# A table of shear modulus, mean nearest-neighbour distance and longitudinal speed of sound for crystals that contain silver

This table gives calculated shear modulus, mean nearest-neighbour distance and longitudinal speed of sound for 10 crystals that contain silver. The calculations used PET-MAD-S 1.6 and were run in UPET.

```
crystal             shear modulus (GPa)  mean nearest-neighbour distance (Å)  longitudinal speed of sound (km/s)
AlAgTe2O8 (P2/c)                   47.4                                1.911                               5.478
TiCu4Ag (F-43m)                    64.6                                2.541                               5.022
Ca6Ag6SbAsP4 (P-6)                 38.7                                2.800                               4.678
Ca3Ag3BiP2 (P-6)                   34.5                                2.829                               4.183
AlAg (P-6m2)                       20.5                                2.795                               4.177
AgS (zinc blende)                   7.0                                2.445                               3.891
MgAg2GeSe4 (I-4)                   13.2                                2.472                               3.582
Li4AgAuSb2 (P-4m2)                 21.9                                2.836                               3.474
AgPdSnSb (P3m1)                    12.8                                2.746                               3.223
SrAgSeBr (P4/nmm)                  13.3                                2.929                               3.105
```

There is a clear tendency here. Where the shear modulus is higher, the longitudinal speed of sound is usually higher too. SrAgSeBr and AgS are an exception. SrAgSeBr has a higher shear modulus than AgS (13.3 GPa and 7.0 GPa), but a lower longitudinal speed of sound (3.105 km/s and 3.891 km/s). AlAgTe2O8 has the highest longitudinal speed of sound in the table, at 5.478 km/s. SrAgSeBr has the lowest longitudinal speed of sound, at 3.105 km/s.